We calculated minimum direct gaps for 8 crystals that contain indium with G0W0@PBE, using VASP, and put the results in the table below. For the structures, we started from ones relaxed with r2SCAN. The mean atomic mass is fixed by the formula alone and isn't an output of the calculations.

| crystal | minimum direct gap (eV) | mean atomic mass (u) |
|---|---|---|
| GaInO3 (R3c) | 3.18 | 46.5 |
| GaIn3O6 (R3) | 2.70 | 51.0 |
| Al3InO6 (R-3) | 6.22 | 29.2 |
| AlIn2As3 (Imm2) | 0.95 | 80.2 |
| AlIn3N4 (P3m1) | 0.70 | 53.4 |
| YScIn2N4 (P4mm) | 1.35 | 52.4 |
| Al2Ga3InP6 (P3m1) | 2.07 | 47.0 |
| AlIn2As3 (P3m1) | 0.77 | 80.2 |

Al3InO6 has the largest minimum direct gap here, 6.22 eV. At the other end is AlIn3N4, with 0.70 eV. Mean atomic mass and minimum direct gap mostly pull in opposite directions in this table. One exception is AlIn2As3 (Imm2) against AlIn3N4: AlIn2As3 (Imm2) has the higher mean atomic mass (80.2 u versus 53.4 u), but its minimum direct gap is larger, 0.95 eV versus 0.70 eV.